The ionisation energy, mean nearest-neighbour distance, surface energy and minimum direct gap of the 13 films that contain nitrogen in the following table are calculated values, obtained with PBE as implemented in VASP 6.6.1.

```
crystal          crystal structure    film  ionisation energy (eV)  mean nearest-neighbour distance (Å)  surface energy (J/m²)  minimum direct gap (eV)
NbN(110)                    I4_1md   5.1 Å                    3.00                               2.1216                   2.72                    0.305
Sc2AlN3(001)                  Immm  13.9 Å                    3.39                               2.1081                   2.57                    0.682
Sc5AlN6(100)                  C2/m   9.4 Å                    3.26                               2.0752                   2.50                    0.734
ScN(110)                 rock salt   6.4 Å                    3.50                               2.0818                   2.48                    1.135
Y2ScAlN4(11-20)               R-3m   6.6 Å                    3.29                               2.0420                   1.68                    1.300
ScAlN2(11-20)                 P3m1   5.0 Å                    4.26                               1.9005                   1.54                    1.746
GaIn2N3(100)                Cmc2_1   5.2 Å                    4.89                               2.0276                   1.44                    0.220
HfGeN2O(010)                    Cc   9.3 Å                    4.46                               1.8245                   1.33                    1.589
AlB2N3(100)                  I-4m2   5.4 Å                    5.73                               1.5050                   0.54                    2.881
Al3As2N(100)                 I-4m2   3.8 Å                    4.88                               2.1354                   0.54                    0.978
LaNO4(110)                I4_1/amd  10.0 Å                    6.09                               1.5696                   0.47                    3.120
GaInAsN(11-20)                 R3m   3.8 Å                    5.37                               2.0641                   0.43                    1.775
In2PN(11-20)                  P3m1   9.7 Å                    5.06                               2.2483                   0.35                    0.418
```

The surface energy and the ionisation energy tend to move in opposite directions: where the surface energy is higher, the ionisation energy is mostly lower. This is not without exceptions. AlB2N3(100), whose surface energy of 0.54 J/m² is higher than that of In2PN(11-20) (0.35 J/m²), has an ionisation energy of 5.73 eV, which is higher than the 5.06 eV of In2PN(11-20). A mean ionisation energy of 3.54 eV is found for the 5 crystals that contain scandium, against 4.93 eV for all other entries. Among the entries, LaNO4(110) has the highest ionisation energy at 6.09 eV, while NbN(110) has the lowest, at 3.00 eV.